Crystals of space group Pmm2 that contain silicon: density and mean nearest-neighbour distance

This table covers 13 crystals of space group Pmm2 that contain silicon. Their density and mean nearest-neighbour distance were calculated in UPET at the PET-MAD-S 1.6 level. Not all of these crystals are necessarily possible to make, since some exist only on paper, and calculations of this kind cannot decide this.

```
crystal      density (g/cm³)  mean nearest-neighbour distance (Å)
Ba2MgInSi2              4.26                               2.9628
Ti3NbSi2Ge2             5.81                               2.6745
ZrHf2NbSi4              7.80                               2.6477
Ti2TaVSi4               6.29                               2.5433
Si5Ge8Pb3               5.58                               2.4883
Ti3NiSi4                4.65                               2.4567
Zr3Si5Ge8               4.34                               2.4502
HfNiSi2                 8.25                               2.4301
Si3Ge5                  4.27                               2.4076
SiGe                    3.91                               2.3912
Si7Ge                   2.73                               2.3600
NbWSiC                  9.66                               2.3145
Si3Ge2PbC2              5.25                               2.0851
```

Within this set, mean nearest-neighbour distance and density appear unrelated. Mean density: 7.76 g/cm³ for the 3 crystals that contain niobium, 4.95 g/cm³ for the others. With almost equal mean nearest-neighbour distances, 2.4301 Å for HfNiSi2 and 2.4076 Å for Si3Ge5, the two still differ clearly in density: 8.25 g/cm³ against 4.27 g/cm³. Of all entries, NbWSiC has the highest density, at 9.66 g/cm³, and Si7Ge the lowest, at 2.73 g/cm³.